The table lists maximum atomic spin moment, degree of spin polarisation near the Fermi level and density of states near the Fermi level for 10 crystals that contain iron, calculated at the WC level with FLEUR. Structures used here come from an earlier relaxation with PBE.

```
crystal	structure	max. spin moment of an atom (μB)	degree of spin polarisation (%)	DOS within 0.2 eV of the Fermi level (states/eV per atom)
MnFe2Pd3	P4/mmm	3.82	60	0.73
FeAg	R-3m	2.90	68	0.93
Fe2Co3Ni2Pd	Pmm2	2.84	58	0.79
FeNi3	I4/mmm	2.83	68	1.02
FeNiPtMo	P4mm	2.83	32	0.84
Fe4Ni2Cu	R-3m	2.71	67	1.05
Fe2CoNi	R3m	2.53	60	1.20
GaFe6Bi	P-6m2	2.39	3	0.67
Fe2Co2N	P4/mmm	2.28	41	0.93
FeGe	C2/m	1.75	29	0.65
```

Fe2CoNi has the highest density of states near the Fermi level in the table (1.20 states/eV per atom), and FeGe has the lowest density of states near the Fermi level (0.65 states/eV per atom). As a rule, though not strictly, densities of states near the Fermi level and degrees of spin polarisation near the Fermi level rise together in this table. Compare Fe2CoNi with FeAg: the density of states near the Fermi level is 1.20 states/eV per atom against 0.93 states/eV per atom, while the degree of spin polarisation near the Fermi level is 60 % against 68 %, so the degree of spin polarisation near the Fermi level of Fe2CoNi is lower despite its higher density of states near the Fermi level. The 5 crystals that contain nickel have a mean density of states near the Fermi level of 0.98 states/eV per atom, the others one of 0.78 states/eV per atom.